A look at elastic constant C33, elastic constant C13 and transverse speed of sound in crystals that contain scandium

The table below gathers 8 crystals that contain scandium and gives their elastic constant C33, elastic constant C13 and transverse speed of sound, all calculated with MACE-MPA-0+D3(BJ) in MACE 0.3.16.

```
crystal    structure  C33 (GPa)  C13 (GPa)  transverse speed of sound (km/s)
Sc2CdSnO6      P-3m1         74       79.8                              2.06
ScZnInO4         R3m        202       83.7                              3.03
ScIn3O6           R3        215      110.0                              3.23
ScGa5N6           R3        298       84.8                              3.87
Y2ScInN4         R3m        307       91.2                              4.22
ScAlO3           R-3        324      118.0                              5.02
YScAlN3         P3m1        408       88.8                              4.94
KScTi2O6      P4/mmm        421      103.0                              4.15
```

As a rule, crystals with a higher transverse speed of sound here also have a higher elastic constant C33, though the pattern is not without exceptions. The trend does not always hold. ScAlO3 has a higher transverse speed of sound than KScTi2O6 (5.02 km/s against 4.15 km/s), yet its elastic constant C33 is lower: 324 GPa compared with 421 GPa.

Taken as a group, the 5 crystals that contain oxygen reach an average transverse speed of sound of 3.50 km/s, whereas the rest average 4.34 km/s. Of all the crystals listed, ScAlO3 has the highest transverse speed of sound, namely 5.02 km/s, and Sc2CdSnO6 the lowest, namely 2.06 km/s.